## Selenium-doped crystals: density of states near the Fermi level and substitution energy

Here we look at 15 selenium-doped crystals. For each one, PBE+D3(BJ) calculations in GPAW gave the density of states near the Fermi level and substitution energy shown in the table.

```
crystal     crystal structure                      defect  DOS within 0.4 eV of the Fermi level (states/eV per atom)  substitution energy (eV)
VWTe2S2                 P-6m2  Se-doped, cell of 24 atoms                                                      0.408                    -0.812
ReMoTeS3                 P3m1  Se-doped, cell of 24 atoms                                                      0.249                    -0.703
Sn2TeS3                  P3m1  Se-doped, cell of 24 atoms                                                      0.209                    -0.597
MoTe2                  P2_1/m  Se-doped, cell of 24 atoms                                                      0.370                    -0.497
Y2Te5                    Cmcm  Se-doped, cell of 28 atoms                                                      0.216                    -0.402
TaAsCl                  P-6m2  Se-doped, cell of 24 atoms                                                      0.467                    -0.136
PtTe2               CdI2 type  Se-doped, cell of 27 atoms                                                      0.384                     0.137
ReSnS4                  P-6m2  Se-doped, cell of 24 atoms                                                      0.349                     0.180
HfTeS                   P-6m2  Se-doped, cell of 24 atoms                                                      0.546                     0.424
W2SnS6                   P3m1  Se-doped, cell of 36 atoms                                                      0.088                     0.449
Ru2I3Br3                 Amm2  Se-doped, cell of 32 atoms                                                      0.696                     0.495
Hf2NbTe4S2               P3m1  Se-doped, cell of 36 atoms                                                      0.458                     0.554
TaS2                CdI2 type  Se-doped, cell of 27 atoms                                                      0.435                     0.573
NbWMo2S8                 Pmm2  Se-doped, cell of 24 atoms                                                      0.233                     0.591
TaS3                   P2_1/m  Se-doped, cell of 48 atoms                                                      0.125                     0.627
```

The density of states near the Fermi level does not follow the substitution energy in any clear way here. The density of states near the Fermi level ranges from 0.088 states/eV per atom for Se-doped W2SnS6 up to 0.696 states/eV per atom for Se-doped Ru2I3Br3.

We treat the defects as neutral and take the pure elements as the source and sink of atoms for their energies.